# Notes on density, lattice parameter a and density of states near the Fermi level of crystals with the rock-salt structure

The table below lists the density, lattice parameter a and density of states near the Fermi level of 18 crystals with the rock-salt structure, which I calculated with LAK in VASP 6.6.1.

| crystal | density (g/cm³) | a (Å) | DOS within 0.2 eV of the Fermi level (states/eV per atom) |
|---|---|---|---|
| TaC | 14.1 | 4.494 | 0.30 |
| SmO | 8.2 | 5.117 | 0.94 |
| BiSe | 7.8 | 6.272 | 0.84 |
| CeN | 7.7 | 5.103 | 1.23 |
| BiTe | 7.7 | 6.629 | 0.83 |
| NbC | 7.6 | 4.512 | 0.36 |
| LaBi | 7.4 | 6.778 | 0.09 |
| ZrO | 7.1 | 4.637 | 0.49 |
| InTe | 6.2 | 6.390 | 0.52 |
| LaTe | 6.2 | 6.600 | 0.70 |
| FeO | 6.0 | 4.306 | 0.61 |
| SbSe | 5.9 | 6.096 | 0.77 |
| VC | 5.7 | 4.177 | 0.55 |
| YSb | 5.6 | 6.289 | 0.11 |
| ZrS | 5.6 | 5.284 | 0.69 |
| ZrP | 5.4 | 5.333 | 0.46 |
| ScAs | 4.7 | 5.532 | 0.10 |
| ScP | 3.3 | 5.363 | 0.09 |

There is no clear tendency linking density and lattice parameter a among these entries. LaBi has the largest lattice parameter a in the table, 6.778 Å, and VC has the smallest lattice parameter a, 4.177 Å.